Crystals of space group P3m1: effective electron mass and band gap

The table below lists the effective electron mass and band gap of 9 crystals of space group P3m1, calculated with rSCAN in VASP. Structural relaxation was done beforehand, with r2SCAN. The mean atomic mass needs no calculation, since it follows from the formula alone.

\begin{tabular}{lrrr}
\hline
crystal & electron mass (mₑ) & mean atomic mass (u) & band gap (eV) \\
\hline
Al3Ga3Sb5As & 0.1 & 81.2 & 0.36 \\
AlGaInAs3 & 0.1 & 72.7 & 0.59 \\
AlGaIn6N8 & 0.1 & 56.1 & 0.69 \\
Mg5Hg3SeS7 & 0.2 & 64.2 & 0.95 \\
HfSiC2 & 0.7 & 57.6 & 1.39 \\
AlIn2AsP2 & 0.1 & 65.6 & 1.42 \\
Al3Ga3AsP5 & 0.3 & 43.3 & 1.60 \\
Ba3AsPS8 & 0.4 & 59.6 & 1.70 \\
LaLuO3 & 1.2 & 72.4 & 4.51 \\
\hline
\end{tabular}

As the band gap becomes larger, the effective electron mass mostly becomes larger too, with some exceptions. The trend does not hold everywhere. Compare AlIn2AsP2 and Mg5Hg3SeS7, with a band gap of 1.42 eV and 0.95 eV respectively. Although AlIn2AsP2 has the larger band gap, its effective electron mass of 0.1 mₑ is smaller than the 0.2 mₑ found for Mg5Hg3SeS7. A further exception is Al3Ga3AsP5 compared with HfSiC2: Al3Ga3AsP5 has the larger band gap (1.60 eV against 1.39 eV), yet its effective electron mass is smaller (0.3 mₑ against 0.7 mₑ). For the 5 crystals that contain aluminium, the mean band gap comes to 0.93 eV. For all other crystals it is 2.14 eV.